The table below lists the formation energy, maximum zone-centre phonon frequency without LO shift and volume per atom of 16 crystals of space group P-3m1, all of which I calculated with HSE06 in the unnamed code.

| crystal | formation energy (eV/atom) | max. phonon at Γ, no LO shift (cm⁻¹) | volume per atom (Å³) |
|---|---|---|---|
| Al3Pt2 | -1.164 | 359.93 | 15.90 |
| Al3Ni2 | -0.677 | 374.50 | 13.50 |
| MgPb2S3 | -0.847 | 287.13 | 23.50 |
| AlGa2Co2 | -0.084 | 375.03 | 13.20 |
| Al3Ir2 | -0.906 | 373.11 | 15.40 |
| ZrTiC2 | -0.949 | 719.91 | 11.45 |
| Y3Mg2Al | -0.283 | 240.73 | 25.94 |
| Al3Pd2 | -0.924 | 333.77 | 15.88 |
| Zr3C2 | -0.874 | 579.25 | 15.54 |
| Al3Ni2Rh | -0.880 | 347.79 | 12.32 |
| Al3Rh2 | -1.011 | 348.21 | 15.16 |
| In3Ni2 | -0.264 | 207.87 | 17.60 |
| Nb2VC3 | -0.606 | 659.88 | 10.27 |
| Ti3AsO2 | -1.701 | 440.45 | 11.73 |
| Ga3Cu2 | -0.061 | 222.61 | 15.43 |
| AlCo2Ge2 | -0.097 | 357.75 | 13.01 |

- No crystal here exceeds the maximum zone-centre phonon frequency without LO shift of ZrTiC2, which is 719.91 cm⁻¹, and none falls below that of In3Ni2, which is 207.87 cm⁻¹.
- A higher maximum zone-centre phonon frequency without LO shift mostly goes with a smaller volume per atom in this table.
- Zr3C2 has a higher maximum zone-centre phonon frequency without LO shift than Al3Ni2Rh (579.25 cm⁻¹ against 347.79 cm⁻¹), yet its volume per atom is larger: 15.54 Å³ against 12.32 Å³.
- Taking only the 3 crystals that contain carbon, I get a mean maximum zone-centre phonon frequency without LO shift of 653.01 cm⁻¹. For the rest the mean is 328.38 cm⁻¹.
- In the series Al3Ni2 374.50 cm⁻¹, Al3Pd2 333.77 cm⁻¹, Al3Pt2 359.93 cm⁻¹ a single element descends its group, and the maximum zone-centre phonon frequency without LO shift rises at some steps and falls at others.